# Table of elastic constant C12 and elastic constant C13 for crystals of space group P6/mmm

The elastic constant C12 and elastic constant C13 listed here for 10 crystals of space group P6/mmm are calculated values (PBEsol, CP2K).

| crystal | C12 (GPa) | C13 (GPa) |
|---|---|---|
| MoB2 | 138.4 | 244.20 |
| Hf | 80.5 | 46.41 |
| In2Ni3Au | 125.8 | 68.90 |
| SrIn2 | 24.9 | 25.18 |
| WB2 | 153.2 | 273.30 |
| NbB2 | 122.6 | 195.41 |
| YAg2 | 97.0 | 48.22 |
| In | 46.6 | 12.88 |
| YB2 | 47.9 | 85.10 |
| Ta | 169.2 | 89.87 |

Ta has the highest elastic constant C12 in the table (169.2 GPa), and SrIn2 has the lowest elastic constant C12 (24.9 GPa). Sorting by elastic constant C12 roughly sorts by elastic constant C13 as well, with higher elastic constants C13 mostly among crystals of higher elastic constant C12. The tendency fails for YAg2 compared with YB2. Its elastic constant C12 is higher (97.0 GPa against 47.9 GPa), but its elastic constant C13 is lower (48.22 GPa against 85.10 GPa).